Heat capacity at 300 K and shear modulus for a set of crystals of three elements

This table contains heat capacity at 300 K and shear modulus of 11 crystals of three elements. The values come from PET-OMAD-S calculations run in UPET 0.3.1.

| crystal | structure | isobaric heat capacity at 300 K (J/(K·mol of atoms)) | shear modulus (GPa) |
|---|---|---|---|
| HfTa3C4 | P4/mmm | 18.6 | 161.75 |
| Li8TeS3 | Pm-3m | 22.3 | 25.94 |
| ZnGeO3 | R-3 | 18.9 | 53.39 |
| Sc3AuRh2 | P-3m1 | 24.3 | 34.99 |
| Sc2BiSb | P4/mmm | 24.3 | 36.22 |
| SiSn3O8 | Immm | 18.1 | 91.58 |
| TaRuW2 | F-43m | 24.2 | 107.99 |
| KCu2Se2 | I4/mmm | 25.1 | 16.58 |
| Tl2CdTe4 | I-4 | 24.6 | 13.64 |
| BaTiO3 | R3m | 20.5 | 53.71 |
| Ga3Sb2P | Imm2 | 23.4 | 32.18 |

The heat capacity at 300 K ranges from 18.1 J/(K·mol of atoms) for SiSn3O8 to 25.1 J/(K·mol of atoms) for KCu2Se2. The data show a tendency for shear modulus to decrease as heat capacity at 300 K increases: entries with a higher heat capacity at 300 K mostly have a lower shear modulus. Compared with Li8TeS3, Sc2BiSb has a higher heat capacity at 300 K (24.3 J/(K·mol of atoms) against 22.3 J/(K·mol of atoms)) but a higher shear modulus (36.22 GPa against 25.94 GPa), contrary to the tendency.